We calculated the maximum atomic spin moment and degree of spin polarisation near the Fermi level of 7 crystals that contain arsenic with PBE, running the calculations in GPAW 26.7.0. The table gathers the results. The mean atomic mass was not calculated in the usual sense. You can get it from the formula alone.

```
crystal            max. spin moment of an atom (μB)  degree of spin polarisation (%)  mean atomic mass (u)
VCrAs2 (P-3m1)                                  2.5                             22.8                    63
BaNi2AsP (P4mm)                                 0.2                             45.5                    72
Co2Cu2SbAs (P4mm)                               0.2                             18.2                    74
SrCoNiAs2 (I-4m2)                               0.9                             17.6                    71
Fe3Ni3AsP2 (Pm)                                 1.8                             66.0                    53
CrAs (Pnma)                                     2.4                              6.7                    63
AlFeAsN (P3m1)                                  3.2                             46.4                    43
```

A mean maximum atomic spin moment of 1.0 μB for the 3 crystals that contain nickel stands against 2.1 μB for all the others. As a rough rule, crystals with a higher mean atomic mass tend to have a smaller maximum atomic spin moment. VCrAs2 and Fe3Ni3AsP2 run against this tendency. VCrAs2 has the higher mean atomic mass of the two (63 u and 53 u), while its maximum atomic spin moment is larger (2.5 μB and 1.8 μB).